# Exercise: comparing mean nearest-neighbour distance and transverse speed of sound across crystals of two elements

Here are 6 crystals of two elements together with their mean nearest-neighbour distance and transverse speed of sound. These values are calculated, not measured: the method is vdW-DF, and the program is SIESTA 5.4.2.

```
crystal,mean nearest-neighbour distance (Å),transverse speed of sound (km/s)
TaCo3 (Cu3Au type),2.6004,3.182
LiMg (P4/mmm),2.9975,3.645
Co3Mo (Cu3Au type),2.5646,3.688
OsS2 (Pa-3),2.3727,3.763
LiMg (CsCl type),2.9911,3.802
Mg2Si (antifluorite),2.7848,4.874
```

Plotting transverse speed of sound against mean nearest-neighbour distance for this table would show a scatter without a clear trend.